**Computed effective electron mass and minimum direct gap of crystals that contain hafnium**

The table below lists the effective electron mass and minimum direct gap of 10 crystals that contain hafnium, all calculated with LDA in GPAW 26.7.0. Structural relaxation had been carried out earlier with PBE+D3(BJ), and the relaxed structures were used as given. It should be kept in mind that calculations of this kind do not establish that every crystal here can be made. Some are known only on paper.

| crystal | electron mass (mₑ) | minimum direct gap (eV) |
|---|---|---|
| ZrHfP2Cl2 (Pm) | 0.94 | 1.72 |
| HfS3 (P2_1/m) | 0.63 | 0.98 |
| ZrHf3S8 (P-3m1) | 0.52 | 0.75 |
| HfS2 (CdI2 type) | 0.52 | 1.64 |
| Hf3SeS5 (P3m1) | 0.51 | 1.19 |
| Hf2SeS3 (P3m1) | 0.51 | 1.22 |
| HfAsI (P3m1) | 0.49 | 1.70 |
| HfSn3Se6S2 (P3m1) | 0.49 | 0.76 |
| HfSn4S10 (P-3m1) | 0.47 | 1.45 |
| Hf2Sn2SeS7 (P3m1) | 0.42 | 1.02 |

In this set, the effective electron mass was largest for ZrHfP2Cl2, with 0.94 mₑ, and smallest for Hf2Sn2SeS7, with 0.42 mₑ. The effective electron mass did not follow the minimum direct gap in any clear way across these crystals.